Mean nearest-neighbour distance, density and density of states near the Fermi level of crystals that contain cadmium

This table covers mean nearest-neighbour distance, density and density of states near the Fermi level for 11 crystals that contain cadmium. The numbers come from calculations. They were run in GPAW with PBEsol. The mean atomic mass comes straight from the chemical formula. It is not part of the calculations.

```
crystal	mean nearest-neighbour distance (Å)	density (g/cm³)	DOS within 0.2 eV of the Fermi level (states/eV per atom)	mean atomic mass (u)
CdCoO2 (P-4m2)	2.0032	6.3	0.50	51
Ca3Hf3Cd2C2 (P-4m2)	2.4941	7.3	0.87	90
CdPdSi (Fmmm)	2.6439	8.2	0.33	82
Ga2Cd4AgIr (R3m)	2.7044	9.6	0.40	111
Cd4Se3S (P4/mmm)	2.7401	6.9	0.24	90
CdHgTeSe (Amm2)	2.7410	8.2	0.23	130
MgSc2V2Cd (Cmmm)	2.7455	4.9	0.69	55
Mg2CdCu (Heusler)	2.8371	5.3	0.28	56
CdSnTeS (R3m)	2.8485	6.5	0.13	98
ScCdAg2 (Heusler)	2.8744	8.5	0.62	93
Mg3Cd (Cu3Au type)	3.1083	3.6	0.41	46
```

A higher mean atomic mass mostly goes with a higher density. The link is not strict. An exception is CdSnTeS compared with CdPdSi. Its mean atomic mass is higher: 98 u versus 82 u. Its density is lower: 6.5 g/cm³ versus 8.2 g/cm³. CdSnTeS has the heavier atoms. Yet it is the less dense of the two. The reason is volume. Each atom of CdSnTeS takes up 25.03 Å³, against 16.61 Å³ for CdPdSi. Density is mean atomic mass over volume per atom. The extra volume more than makes up for the extra mass. The top value of the density belongs to Ga2Cd4AgIr: 9.6 g/cm³. The bottom value belongs to Mg3Cd: 3.6 g/cm³. Averages help here. The 3 crystals that contain magnesium reach a mean density of 4.6 g/cm³. The rest give a mean of 7.7 g/cm³. A calculated result says nothing about synthesis. Some of these crystals have only been predicted.